Calculated values of mean nearest-neighbour distance and electron affinity for 12 films with (100) faces that contain arsenic follow. All runs used PBEsol in VASP.

| crystal | crystal structure | film | mean nearest-neighbour distance (Å) | electron affinity (eV) |
|---|---|---|---|---|
| RbAsC2N2(100) | – | 9 Å, As at the surface | 1.5814 | 2.4 |
| In5SbAs4(100) | I-4m2 | 4.4 Å | 2.6116 | 3.7 |
| Ga3SbAs2(100) | I-4m2 | 4.1 Å | 2.4388 | 3.9 |
| Ga3AsP2(100) | Cmc2_1 | 11.6 Å | 2.3429 | 4.0 |
| AlGa2SbAs2(100) | Imm2 | 8.3 Å | 2.4810 | 4.1 |
| Ga2AsP(100) | P-4m2 | 17.7 Å | 2.3807 | 4.2 |
| Ga3In3As5N(100) | – | 12 Å, N at the surface | 2.3132 | 4.3 |
| Ga2In3SbAs4(100) | Imm2 | 6.4 Å | 2.5567 | 4.7 |
| GaIn2As3(100) | I-4m2 | 6.3 Å | 2.5516 | 4.7 |
| Al2Ga3As5(100) | I-4m2 | 6.0 Å | 2.4459 | 5.0 |
| Al3SbAs2(100) | Imm2 | 6.2 Å | 2.4851 | 5.1 |
| Al5As3P2(100) | I-4m2 | 5.9 Å | 2.3922 | 5.2 |

In5SbAs4(100) has the largest mean nearest-neighbour distance in the table (2.6116 Å), and RbAsC2N2(100) has the smallest (1.5814 Å). Knowing the mean nearest-neighbour distance of a crystal in this table says little about its electron affinity.